The following values of gap between filled and empty levels, defect formation energy and maximum shift of a host atom for 7 magnesium interstitials in crystals that contain oxygen are calculated, not measured. The calculations used PBE as implemented in VASP.

| crystal | crystal structure | defect | gap between filled and empty levels (eV) | defect formation energy (eV) | max. shift of a host atom (Å) |
|---|---|---|---|---|---|
| Na2MgSiO4 | Pc | Mg interstitial, cell of 33 atoms | 0.717 | 3.8 | 1.605 |
| MgO | Pm-3n | Mg interstitial, cell of 25 atoms | 1.611 | 2.1 | 0.010 |
| MgZnO2 | P3m1 | Mg interstitial, cell of 33 atoms | 0.674 | 1.8 | 1.743 |
| MgZn2O3 | P3m1 | Mg interstitial, +0.75% biaxial strain in the (0001) plane, cell of 25 atoms | 0.000 | 1.7 | 2.350 |
| LiMgVO4 | Cmcm | Mg interstitial, cell of 29 atoms | 0.050 | 0.7 | 1.727 |
| MgCdSn2O6 | R3 | Mg interstitial, cell of 41 atoms | 0.000 | 0.3 | 0.429 |
| Mg2Zn3CdO6 | P3m1 | Mg interstitial, cell of 37 atoms | 0.380 | -0.7 | 2.389 |

The defect formation energy ranges from -0.7 eV for the Mg interstitial in Mg2Zn3CdO6 to 3.8 eV for the Mg interstitial in Na2MgSiO4. Where the gap between filled and empty levels is larger, the defect formation energy is usually higher too, although the relation is not strict. The tendency does not hold for the Mg interstitial in Mg2Zn3CdO6 and the Mg interstitial in MgZn2O3. Although the Mg interstitial in Mg2Zn3CdO6 has a larger gap between filled and empty levels (0.380 eV, against 0.000 eV for the Mg interstitial in MgZn2O3), its defect formation energy of -0.7 eV is lower than the 1.7 eV of the Mg interstitial in MgZn2O3. These are neutral defects, with energies calculated for atoms exchanged with the pure elements.